### Crystals that contain arsenic: formation energy, volume per atom and minimum direct gap

The values in the table are computed ones: the formation energy, volume per atom and minimum direct gap of 17 crystals that contain arsenic, from PBE+D4 runs in CP2K.

| crystal | formation energy (eV/atom) | volume per atom (Å³) | minimum direct gap (eV) |
|---|---|---|---|
| B2SbAs (P-4m2) | 0.240 | 15.74 | 0.94 |
| Al4As2PN (I-4) | −0.639 | 18.23 | 1.01 |
| Al2AsP (Cm) | −0.510 | 21.49 | 1.83 |
| Al7GaAs8 (Pm) | −0.420 | 22.92 | 1.48 |
| Al2GaAs3 (Imm2) | −0.391 | 22.93 | 1.43 |
| Ga7InAs7P (Cm) | −0.280 | 23.31 | 0.17 |
| Al4SbAs2P (Pmm2) | −0.357 | 23.56 | 0.79 |
| Al3SbAs2 (I-4m2) | −0.278 | 24.83 | 1.20 |
| Al3SbAs2 (Cm) | −0.274 | 24.84 | 0.77 |
| Al3GaSb2As2 (Amm2) | −0.218 | 25.91 | 0.54 |
| Al2In2SbAs2P (Pmm2) | −0.238 | 26.33 | 0.55 |
| In3AsP2 (Imm2) | −0.193 | 26.73 | 0.18 |
| In3AsP2 (I-4m2) | −0.190 | 26.74 | 0.19 |
| Al3InSb2As2 (Amm2) | −0.188 | 27.31 | 0.36 |
| AlInSbAs (Pmm2) | −0.156 | 28.74 | 0.18 |
| Al2InSb2As (P3m1) | −0.149 | 29.00 | 0.32 |
| CsLaAl2As2 (Pm) | −0.409 | 33.96 | 0.30 |

A smaller minimum direct gap is usually found in the crystals with a larger volume per atom, although not in every case. Compare Al3InSb2As2 with Ga7InAs7P. Although Al3InSb2As2 has a larger volume per atom (27.31 Å³ versus 23.31 Å³), its minimum direct gap is larger (0.36 eV versus 0.17 eV). Another exception appears when Al2InSb2As is compared with In3AsP2 (Imm2). Although Al2InSb2As has the larger volume per atom of the two (29.00 Å³ versus 26.73 Å³), its minimum direct gap of 0.32 eV is larger than the value of 0.18 eV found for In3AsP2 (Imm2).